For 14 crystals of space group Im-3m that contain silver, the formation energy, shear modulus and lattice parameter a listed here were calculated with PET-OMAD-S, using UPET 0.3.1.

| crystal | formation energy (eV/atom) | shear modulus (GPa) | a (Å) |
|---|---|---|---|
| LiLa3Ag4 | -0.2430 | 13.8 | 7.3673 |
| Mg4Tl3Ag | -0.0819 | 12.2 | 7.0572 |
| Li3LaAg4 | -0.0237 | 8.8 | 6.8136 |
| Mg4TlAg3 | -0.1683 | 21.2 | 6.7109 |
| Sc4CuAg3 | -0.2742 | 33.9 | 6.6853 |
| Sc4Ag3Rh | -0.4455 | 37.8 | 6.6503 |
| MgCd3Ag4 | -0.1225 | 19.1 | 6.6021 |
| Mg3CdAg4 | -0.2061 | 24.6 | 6.5742 |
| Mg4Ag3Au | -0.3351 | 29.0 | 6.5442 |
| Mg4AgAu3 | -0.5112 | 31.4 | 6.5179 |
| Sc4Cu3Ag | -0.2571 | 38.3 | 6.5159 |
| Sc4AgRh3 | -0.7984 | 40.0 | 6.4542 |
| AgTe3 | -0.0225 | 20.4 | 6.0273 |
| AgSe3 | -0.0069 | 19.3 | 5.4648 |

As a rule, the formation energy tends to be lower where the shear modulus is higher. An exception appears with Sc4Cu3Ag and Mg4AgAu3. Although Sc4Cu3Ag has the higher shear modulus (38.3 GPa against 31.4 GPa), its formation energy of -0.2571 eV/atom is higher than the -0.5112 eV/atom of Mg4AgAu3.